### Band gaps of crystals of space group Cm that contain sulfur

Using VASP 6.6.1 with LAK, the band gaps were calculated for 12 crystals of space group Cm that contain sulfur. The table below shows what came out. Before these calculations, the crystal structures had been relaxed with PBEsol. The mean atomic mass is not a result of the calculations. It follows directly from the chemical formula.

```
crystal        band gap (eV)  mean atomic mass (u)
Mg6Cd2SeS7             3.266                 42.13
Bi2Sb2Te3S3            0.884                114.05
Zn3HgS4                2.062                 65.62
Cd2Hg6SeS7             0.321                108.23
Cd2Cu2SeS3             0.000                 65.88
LiCo2S2O2              0.000                 31.56
InSbTe2S               0.000                104.77
AlGa2InS6              1.990                 47.36
Mg2Cd6TeSe4S3          1.903                 78.92
Nb5TeSeS2              0.000                 81.69
Cd3HgS4                1.428                 83.26
Ti2FeSeS3              0.000                 46.68
```

If we compare the band gap with the mean atomic mass, no clear pattern appears. Knowing one of them here does not tell us much about the other.